Mean nearest-neighbour distance and density in a set of crystals that contain aluminium

This table covers mean nearest-neighbour distance and density for 7 crystals that contain aluminium. The numbers come from calculations. They were run in VASP with PBEsol. The mean atomic mass comes straight from the chemical formula. It is not part of the calculations.

| crystal | structure | mean nearest-neighbour distance (Å) | mean atomic mass (u) | density (g/cm³) |
|---|---|---|---|---|
| Mn2Al4CoAu | Pmmm | 2.5484 | 59 | 7.51 |
| AlGa2SbP2 | Cm | 2.4010 | 58 | 4.26 |
| AlCu3 | P-6m2 | 2.5265 | 54 | 7.37 |
| Al6Ni | Cmcm | 2.5036 | 32 | 3.45 |
| Al6Fe | Cmcm | 2.4776 | 31 | 3.50 |
| Al10GaInP6N6 | P1 | 2.0671 | 30 | 3.30 |
| NaAlH4 | I4_1/a | 1.7602 | 9 | 1.37 |

The density and the mean atomic mass tend to rise together. A higher density usually comes with a higher mean atomic mass. Some crystals may not follow. AlCu3 and AlGa2SbP2 break this trend. AlCu3 has the higher density of the two, 7.37 g/cm³ against 4.26 g/cm³. Yet its mean atomic mass is lower: 54 u against 58 u. More room per atom explains why AlGa2SbP2 is less dense than AlCu3. The volume per atom of AlGa2SbP2 is 22.7 Å³. That of AlCu3 is 12.3 Å³. This holds even though AlGa2SbP2 has the heavier atoms. Density is mean atomic mass over volume per atom. Among these crystals, Mn2Al4CoAu has the highest density. NaAlH4 has the lowest one.

Calculations like these leave one question open. Can each crystal actually be made? They do not say, and some crystals here are only predicted.